Below are the ionisation energy and band gap of 11 films that contain cadmium, obtained from PBE+D3(BJ) calculations in Quantum ESPRESSO. The crystal structures had been relaxed beforehand with PBEsol.

| crystal | crystal structure | film | ionisation energy (eV) | band gap (eV) |
|---|---|---|---|---|
| CdS(11-20) | wurtzite | 10.3 Å | 6.04 | 1.8 |
| Cd2SeS(11-20) | P3m1 | 8.4 Å | 5.94 | 1.8 |
| MgCd2Se3(100) | I-4m2 | 10.7 Å | 5.79 | 1.6 |
| Be2CdHgS4(11-20) | P3m1 | 9.3 Å | 5.60 | 1.6 |
| Cd2HgSe2S(100) | Imm2 | 4.3 Å | 5.57 | 1.5 |
| CdSe(110) | zinc blende | 6.4 Å | 5.56 | 1.5 |
| CdTe(110) | zinc blende | 11.4 Å | 5.18 | 1.4 |
| CdPbSe2(100) | Pmn2_1 | 8.1 Å | 5.18 | 1.2 |
| Cd2HgSeS2(11-20) | P3m1 | 8.4 Å | 5.68 | 1.2 |
| ZnCdHgTe3(11-20) | P3m1 | 9.0 Å | 5.07 | 1.2 |
| CdHg4Te4Se(11-20) | R3m | 9.1 Å | 4.97 | 0.7 |

Ordered by band gap, the crystals fall roughly into the same order of ionisation energy. Compared with Cd2HgSeS2(11-20), CdSe(110) has a larger band gap (1.5 eV against 1.2 eV) but a lower ionisation energy (5.56 eV against 5.68 eV), contrary to the trend. No crystal in the table exceeds CdS(11-20) in ionisation energy, at 6.04 eV, and none falls below CdHg4Te4Se(11-20), at 4.97 eV. Of the crystals listed, 3 contain tellurium. Their ionisation energy averages 5.07 eV, that of the others 5.67 eV.